# Table of crystals that contain nitrogen with minimum direct gaps

Below are 16 crystals that contain nitrogen. The columns give their minimum direct gaps. These values come from PBE calculations in Quantum ESPRESSO. All structures had been relaxed with PBEsol before this step. The column for mean atomic mass needs no calculation. It follows directly from the formula.

| crystal | mean atomic mass (u) | minimum direct gap (eV) |
|---|---|---|
| MgSiN2 (Pna2_1) | 20.1 | 4.562 |
| AlBN2 (Cm) | 16.5 | 4.500 |
| Si2CN4 (Aea2) | 17.7 | 4.405 |
| Si3N4 (I-43d) | 20.0 | 4.269 |
| Si3Ge3N8 (C2) | 29.6 | 3.107 |
| ScAl3In2N6 (P31m) | 36.6 | 2.364 |
| Ge3N4 (I-43d) | 39.1 | 1.957 |
| AlGaInN3 (Cm) | 42.3 | 1.348 |
| InAlN2 (Cm) | 42.5 | 1.219 |
| AlIn2N3 (Cmc2_1) | 49.8 | 0.980 |
| InAlN2 (R3m) | 42.5 | 0.835 |
| ScAl2InN4 (P4mm) | 33.7 | 0.815 |
| Al3In2P4N (Cm) | 44.8 | 0.774 |
| GaInN2 (Pm) | 53.1 | 0.746 |
| CaSbCN (R3m) | 47.0 | 0.710 |
| Sn3N4 (I-43d) | 58.9 | 0.366 |

The minimum direct gap mostly falls as the mean atomic mass grows. A few crystals may break this pattern. An exception: AlGaInN3 has a mean atomic mass of 42.3 u, above the 33.7 u of ScAl2InN4. Its minimum direct gap, 1.348 eV, is larger than the 0.815 eV of ScAl2InN4.